Table of bulk modulus, transverse speed of sound and mean nearest-neighbour distance for crystals of space group R32 that contain nitrogen

Listed here are 6 crystals of space group R32 that contain nitrogen together with their bulk modulus, transverse speed of sound and mean nearest-neighbour distance, as calculated in MACE 0.3.16 at the MACE-MPA-0 level.

```
crystal  bulk modulus (GPa)  transverse speed of sound (km/s)  mean nearest-neighbour distance (Å)
Sc5BN6                154.9                             3.862                                1.873
Ta3C2N                313.1                             2.639                                2.252
CrMo2N3               353.9                             4.407                                2.098
Ta2MoN3               390.4                             3.316                                2.211
TaMo2N3               402.3                             3.850                                2.185
Ta2NbN3               407.2                             3.696                                2.224
```

Ta3C2N has the largest mean nearest-neighbour distance in the table, at 2.252 Å, while Sc5BN6 has the smallest, at 1.873 Å. There is a broad tendency for the transverse speed of sound to fall as the mean nearest-neighbour distance rises, with some exceptions. CrMo2N3 does not follow this pattern: its mean nearest-neighbour distance is larger than that of Sc5BN6 (2.098 Å against 1.873 Å), yet its transverse speed of sound is higher (4.407 km/s against 3.862 km/s).